This page gives calculated minimum direct gap, ionisation energy and electron affinity for 15 films with (001) faces. The calculations were done in VASP 6.6.1 at the rSCAN level. The crystal structures had been relaxed with r2SCAN before these calculations.

| crystal | crystal structure | film | minimum direct gap (eV) | ionisation energy (eV) | electron affinity (eV) |
|---|---|---|---|---|---|
| GeO2(001) | P4_12_12 | 10.8 Å | 2.73 | 8.404 | 5.7 |
| CaCl2(001) | Pnnm | 4.1 Å | 6.22 | 8.377 | 2.2 |
| CdCl2(001) | Pnnm | 5.8 Å | 3.17 | 7.661 | 4.6 |
| AgReO4(001) | I4_1/a | 11.6 Å | 2.37 | 7.425 | 5.2 |
| CsAg2I3(001) | – | 12 Å, Ag at the surface | 1.26 | 6.723 | 5.5 |
| Ag2CO3(001) | P2_1/m | 14.8 Å | 1.16 | 6.555 | 5.5 |
| CsK2I3(001) | – | 12 Å, K at the surface | 4.13 | 5.965 | 1.9 |
| CsRb2I3(001) | – | 12 Å, Rb at the surface | 4.26 | 5.862 | 1.7 |
| MgHf2O5(001) | Cmcm | 5.2 Å | 4.16 | 5.764 | 2.0 |
| MgO(001) | rock salt | 12.6 Å | 4.29 | 5.538 | 1.2 |
| InCl(001) | Cmcm | 6.7 Å | 2.38 | 5.442 | 3.2 |
| LiScO2(001) | P4_12_12 | 9.9 Å | 3.92 | 5.293 | 1.4 |
| SrH2(001) | Pnma | 10.8 Å | 3.56 | 4.630 | 1.2 |
| NaH(001) | rock salt | 21.5 Å | 4.18 | 4.472 | 0.8 |
| KHgSe(001) | C2/m | 7.2 Å | 1.36 | 3.543 | 2.4 |

On the whole, the ionisation energy and the electron affinity go up together: a higher ionisation energy tends to come with a larger electron affinity. The trend breaks for MgO(001) and KHgSe(001). MgO(001) has an ionisation energy of 5.538 eV and KHgSe(001) one of 3.543 eV, yet the electron affinity is 1.2 eV for MgO(001) and 2.4 eV for KHgSe(001), so smaller for MgO(001). For MgO(001) and InCl(001) the ionisation energy is nearly the same (5.538 eV vs. 5.442 eV), but the electron affinity differs noticeably (1.2 eV vs. 3.2 eV). GeO2(001) comes out with the highest ionisation energy, at 8.404 eV, while KHgSe(001) has the lowest ionisation energy, at 3.543 eV. Looking at the 3 crystals that contain chlorine, their ionisation energy averages 7.160 eV. The other crystals average 5.848 eV.